Computed with PBEsol (VASP): net spin moments per atom for 10 crystals with the spinel structure. The crystal structures used here were relaxed with PBE first. Only the mean atomic mass is not a calculated value. It follows from the formula.

```
crystal,mean atomic mass (u),net moment per atom (μB)
CrGa2O4,36.49,0.00
Cr2CdSe4,76.04,0.86
In2FeS4,59.10,0.57
Cr2CuSe4,69.06,0.74
Sc2NiSe4,66.36,0.21
Al2CuO4,25.93,0.14
CaMn2Se4,66.55,1.14
Sc2MnSe4,65.82,0.71
Cr2FeS4,41.15,0.29
ZnCr2Se4,69.32,0.86
```

The largest net spin moment per atom belongs to CaMn2Se4 (1.14 μB) and the smallest to CrGa2O4 (0.00 μB). Crystals with a higher mean atomic mass mostly have a larger net spin moment per atom too. An exception: Sc2NiSe4 has a higher mean atomic mass than In2FeS4 (66.36 u, 59.10 u), and still its net spin moment per atom is smaller (0.21 μB, 0.57 μB). Similar mean atomic mass does not mean similar net spin moment per atom: Sc2NiSe4 and CaMn2Se4 have 66.36 u and 66.55 u, but 0.21 μB and 1.14 μB.